Elastic constant C12 and maximum zone-centre phonon frequency without LO shift for crystals of space group I-4m2: calculated values

Below, the elastic constant C12 and maximum zone-centre phonon frequency without LO shift are listed for 7 crystals of space group I-4m2. These values were obtained from calculations with PET-OMAD-S in UPET.

```
crystal    C12 (GPa)  max. phonon at Γ, no LO shift (cm⁻¹)
GaIn2Sb2P         22                                 284.2
ZnCd2Te3          23                                 177.1
Ge5Sn             26                                 267.4
BaGaCuP2          29                                 298.8
Ge2SnPb2C         31                                 401.9
Mg5Se2S3          32                                 373.9
Ge2Sn3C           37                                 454.4
```

Where the elastic constant C12 is higher, the maximum zone-centre phonon frequency without LO shift is mostly higher too. This does not hold for ZnCd2Te3 and GaIn2Sb2P. The elastic constant C12 of ZnCd2Te3 is higher (23 GPa against 22 GPa), but its maximum zone-centre phonon frequency without LO shift is lower, at 177.1 cm⁻¹ against 284.2 cm⁻¹. The maximum zone-centre phonon frequency without LO shift ranges from 177.1 cm⁻¹ for ZnCd2Te3 to 454.4 cm⁻¹ for Ge2Sn3C. Averaged over the 3 crystals that contain germanium, the maximum zone-centre phonon frequency without LO shift comes to 374.6 cm⁻¹. The other crystals give a mean of 283.5 cm⁻¹.